## Crystals that contain oxygen, computed band gaps

Calculations with PBE0 in Quantum ESPRESSO 7.5 were carried out for 16 crystals that contain oxygen. The table gives the resulting band gaps. The crystal structures were relaxed beforehand with r2SCAN. The mean atomic mass listed in the table is not a calculated result. It follows directly from the chemical formula.

```
crystal   structure  band gap (eV)  mean atomic mass (u)
ZrSi2O6          C2            7.7                    27
HfSi2O6          C2            7.7                    37
LaScB2O6        R-3            7.5                    30
YScO3           R3c            7.0                    36
K2BrClO6        R3m            6.6                    29
LiO        P6_3/mmc            5.1                    11
ZrTiO4         C2/m            5.1                    34
TiSiN2O          Cc            4.5                    24
BaO2         I4/mmm            4.5                    56
NaNbO3          R3m            4.5                    33
BaTiO3         Amm2            4.4                    47
V2Zn2O7        C2/m            4.2                    31
Ti2N2O       Cmc2_1            4.0                    28
TiSi3O8        P2/m            3.6                    22
Cs3AgO     P6_3/mmc            3.0                   105
LiLaV2O7      I-4m2            2.3                    33
```

The table does not suggest any clear connection between the mean atomic mass and the band gap.